**Results for crystals that contain tungsten: densities**

Entries: 14 crystals that contain tungsten. Columns: densities, as calculated with SevenNet-l3i5 in SevenNet 0.13.0. The mean atomic mass follows directly from the formula and is not a calculated value.

```
crystal           density (g/cm³)  mean atomic mass (u)
TaW2 (Fmmm)                 18.10                 182.9
W2Mo (C2/m)                 15.94                 154.5
TiTa2W (Heusler)            14.26                 148.4
CoIrW (Imma)                17.46                 145.0
WP (I4_1md)                 12.39                 107.4
WN (P6_3mc)                 16.02                  98.9
W6MoN7 (Cm)                 14.78                  92.6
TaWMoP3 (P3m1)              10.12                  92.3
WMoSi2Ge2 (P4mm)             9.18                  80.2
WMo2N3 (P-6m2)              11.27                  69.6
W3TeO12 (Pmm2)               6.30                  54.4
W2SiGeO8 (Cmm2)              7.81                  49.7
WMoSi2C4 (P3m1)              6.84                  48.0
Ti5WC6 (C2/m)                6.67                  41.3
```

As a rule, though not without exceptions, a crystal with a higher density also has a higher mean atomic mass. The comparison between WN and TiTa2W breaks the pattern. The density is 16.02 g/cm³ for WN and 14.26 g/cm³ for TiTa2W, but the mean atomic mass of WN, 98.9 u, is lower than the 148.4 u found for TiTa2W. The lower density of TiTa2W comes entirely from the room its atoms take up (17.28 Å³ each, against 10.25 Å³ for WN). Its atoms are heavier, which works the other way but not by enough. W2Mo and CoIrW give one more exception. Although the density of CoIrW is higher (17.46 g/cm³ compared with 15.94 g/cm³), the mean atomic mass of CoIrW is lower: 145.0 u compared with 154.5 u for W2Mo. Density equals mean atomic mass over volume per atom. W2Mo has heavier atoms than CoIrW, but they take up 16.10 Å³ against 13.79 Å³, and that is why W2Mo ends up less dense.